The table below lists volume per atom and elastic constant C11 for 11 crystals that contain zirconium, calculated with PET-OMAD-S in UPET.

| crystal | structure | volume per atom (Å³) | C11 (GPa) |
|---|---|---|---|
| ZrC | rock salt | 12.72 | 493.0 |
| ZrTaN2 | P-6m2 | 11.02 | 490.9 |
| ZrHfTiN3 | I4mm | 10.93 | 450.8 |
| ZrTi2CN2 | I4/mmm | 10.50 | 441.4 |
| ZrIrSb | half-Heusler | 20.79 | 238.6 |
| Zr2AlRh4Bi | R-3m | 16.72 | 237.4 |
| ZrC | zinc blende | 16.06 | 187.3 |
| ZrSiGeC | R3m | 18.33 | 153.2 |
| ZrTe | WC type | 23.40 | 144.3 |
| ZrHf | R-3m | 21.88 | 136.0 |
| Zr3Sn3N8 | P-6 | 16.82 | 91.1 |

The highest elastic constant C11 in the table belongs to ZrC (rock salt) at 493.0 GPa, the lowest to Zr3Sn3N8 at 91.1 GPa. Volume per atom and elastic constant C11 tend to move in opposite directions: where volume per atom is larger, elastic constant C11 is usually lower.

An exception: ZrC (rock salt) has a volume per atom of 12.72 Å³ against 10.50 Å³ for ZrTi2CN2, so the larger value, but an elastic constant C11 of 493.0 GPa against 441.4 GPa, which is higher. The 4 crystals that contain nitrogen have a mean elastic constant C11 of 368.6 GPa. The others average 227.1 GPa.